### Calculated mean nearest-neighbour distance and density for crystals of space group C2/m

For 11 crystals of space group C2/m, the mean nearest-neighbour distance and density were calculated with PBEsol using VASP 6.6.1, and the results are given below. Mean atomic masses were taken from the formulas and did not come from the calculations.

```
crystal      mean nearest-neighbour distance (Å)  mean atomic mass (u)  density (g/cm³)
Sr2SO5                                      1.78                  35.9              3.9
ScAl5N6                                     2.01                  22.0              4.1
As4N3F3                                     2.04                  39.9              5.1
Al2Ga2SnO8                                  1.87                  33.9              5.1
Sc2GaCu3O6                                  1.89                  37.2              5.1
La2AlCu3O6                                  1.92                  49.3              5.6
BaZrAg2O4                                   2.10                  63.5              5.9
ZrTiC2                                      2.22                  40.8              5.9
Hg2Pd3PtTe6                                 2.66                 140.1              9.7
HfW3O8                                      1.99                  71.5             10.4
Ta2WMo2                                     2.73                 147.5             15.1
```

The largest mean nearest-neighbour distance was found for Ta2WMo2, at 2.73 Å. The smallest mean nearest-neighbour distance belonged to Sr2SO5, at 1.78 Å. As a tendency, the density was higher for crystals with a larger mean nearest-neighbour distance.

BaZrAg2O4 was an exception when compared with HfW3O8. Its mean nearest-neighbour distance was larger, 2.10 Å against 1.99 Å, and yet its density was lower, 5.9 g/cm³ against 10.4 g/cm³. ScAl5N6 and Al2Ga2SnO8 formed a further exception: ScAl5N6 had the larger mean nearest-neighbour distance of the two (2.01 Å against 1.87 Å), yet its density of 4.1 g/cm³ was lower than the 5.1 g/cm³ of Al2Ga2SnO8. Although ScAl5N6 and HfW3O8 were nearly matched in mean nearest-neighbour distance (2.01 Å against 1.99 Å), the density came out at 4.1 g/cm³ for ScAl5N6 and 10.4 g/cm³ for HfW3O8.